# Crystals of three elements: mean nearest-neighbour distance and density

Listed here are mean nearest-neighbour distance and density for 13 crystals of three elements. They were obtained from calculations with UPET 0.3.1 at the PET-MAD-S 1.6+D3(BJ) level. Mean atomic masses follow from the formula of each crystal and are not results of the calculations.

```
crystal           mean nearest-neighbour distance (Å)  mean atomic mass (u)  density (g/cm³)
W2Se3S (P2/m)                                    2.46                   106            8.775
W3MoSe12 (P4)                                    2.35                   100            6.053
ZnIn2Se4 (I-4)                                   2.50                    87            5.418
W4SeS7 (R3m)                                     2.42                    87            7.900
PtSnS4 (P2/m)                                    2.43                    74            5.905
Zn2TeS (R3m)                                     2.40                    73            5.128
Ga2HgS4 (Aem2)                                   2.30                    67            4.976
TaVO5 (I4mm)                                     1.79                    45            4.396
Al2SeS (R3m)                                     2.38                    41            2.943
Sc2InN3 (Immm)                                   2.23                    41            5.872
Si2GeN4 (P2_1/m)                                 1.74                    26            4.018
Al2SiO5 (P-1)                                    1.71                    20            3.696
NaLiH2 (P4/mmm)                                  2.19                     8            1.249
```

Crystals with a larger mean nearest-neighbour distance tend to have a higher mean atomic mass as well, though not in every case. PtSnS4 and W3MoSe12 do not follow this tendency. PtSnS4 has the larger mean nearest-neighbour distance (2.43 Å against 2.35 Å), but its mean atomic mass (74 u) is lower than that of W3MoSe12 (100 u).

The same inconsistency appears for Al2SeS relative to Ga2HgS4. Al2SeS has the larger mean nearest-neighbour distance (2.38 Å vs. 2.30 Å), whereas its mean atomic mass is lower (41 u vs. 67 u). W3MoSe12 (mean nearest-neighbour distance 2.35 Å) and Al2SeS (mean nearest-neighbour distance 2.38 Å) are nearly matched in mean nearest-neighbour distance. Their mean atomic masses, 100 u and 41 u, are not. ZnIn2Se4 has the largest mean nearest-neighbour distance in this set (2.50 Å). The smallest value is that of Al2SiO5 (1.71 Å).